Results for crystals with the hcp structure: Fermi velocity, density of states near the Fermi level, lattice parameter c and volume per atom

SIESTA calculations at the revPBE level provide the Fermi velocity, density of states near the Fermi level, lattice parameter c and volume per atom listed here for 11 crystals with the hcp structure.

| crystal | mean Fermi velocity (×10⁵ m/s) | DOS within 0.2 eV of the Fermi level (states/eV per atom) | c (Å) | volume per atom (Å³) |
|---|---|---|---|---|
| Ni | 1.9 | 2.074 | 4.091 | 11.006 |
| Cu | 9.7 | 0.328 | 4.225 | 12.247 |
| Ru | 6.6 | 0.830 | 4.312 | 13.925 |
| Zn | 12.1 | 0.235 | 4.420 | 14.153 |
| Ir | 5.1 | 1.241 | 4.464 | 14.704 |
| Ti | 2.7 | 1.098 | 4.675 | 17.742 |
| Al | 14.8 | 0.420 | 4.733 | 16.488 |
| Ag | 13.4 | 0.289 | 4.823 | 18.250 |
| Mo | 5.0 | 1.335 | 4.915 | 16.319 |
| Li | 8.0 | 0.489 | 5.031 | 20.694 |
| Mg | 9.4 | 0.404 | 5.170 | 23.419 |

The largest lattice parameter c in the table belongs to Mg (5.170 Å), the smallest to Ni (4.091 Å). As a rule, a larger volume per atom goes with a larger lattice parameter c in this table, though not in every case. One exception is Ti: its volume per atom is larger than that of Mo (17.742 Å³ against 16.319 Å³), yet its lattice parameter c is smaller (4.675 Å against 4.915 Å).